# Values of density of states near the Fermi level and Fermi velocity for crystals that contain nitrogen

Each row holds one of 6 crystals that contain nitrogen. The columns give density of states near the Fermi level and Fermi velocity. The values come from calculations with optB88-vdW in CP2K 2026.2. The structures used here come from an earlier relaxation with rev-vdW-DF2.

| crystal | structure | DOS within 0.2 eV of the Fermi level (states/eV per atom) | mean Fermi velocity (×10⁵ m/s) |
|---|---|---|---|
| SiGeN2 | P-6m2 | 0.5 | 4.9 |
| Ca2N | R-3m | 0.3 | 4.6 |
| Sr2N | R-3m | 0.3 | 4.6 |
| SiPbN2 | P-6m2 | 0.6 | 4.5 |
| CaSiN2 | P-6m2 | 0.8 | 3.0 |
| Ba2N | R-3m | 0.6 | 2.8 |

A higher Fermi velocity mostly goes with a lower density of states near the Fermi level. This is a tendency, not a strict rule. One exception is SiGeN2. Its Fermi velocity of 4.9 ×10⁵ m/s exceeds the 4.6 ×10⁵ m/s of Ca2N. Its density of states near the Fermi level, 0.5 states/eV per atom, is nevertheless higher than the 0.3 states/eV per atom of Ca2N. The Fermi velocity is highest for SiGeN2 (4.9 ×10⁵ m/s). It is lowest for Ba2N (2.8 ×10⁵ m/s).